**Calculated formation energy and volume per atom of crystals of space group R-3m**

The table lists the formation energy and volume per atom of 16 crystals of space group R-3m. All values were calculated with r2SCAN in VASP 6.6.1.

| crystal | formation energy (eV/atom) | volume per atom (Å³) |
|---|---|---|
| SiB4 | 0.2765 | 9.3 |
| MgZnO2 | -2.3003 | 9.5 |
| SiGe5N8 | -0.2662 | 9.7 |
| ZrRuN2 | -0.9483 | 10.6 |
| SrZrN2 | -1.6052 | 14.6 |
| TiVSi2 | -0.2241 | 15.4 |
| V3Sb2 | -0.2064 | 17.8 |
| SnCO4 | -0.9468 | 18.0 |
| Cd4SnS5 | -0.6471 | 21.2 |
| AgAsSe2 | -0.0869 | 21.4 |
| Hg2SeS | -0.0671 | 22.5 |
| GaAgTe2 | -0.1556 | 24.8 |
| CuBiTe2 | -0.0643 | 26.9 |
| CsInS2 | -1.0725 | 27.1 |
| InBiSe2 | -0.4264 | 28.7 |
| Cs2Pb3Bi | -0.2956 | 38.9 |

In this table, the volume per atom and the formation energy show no clear relation.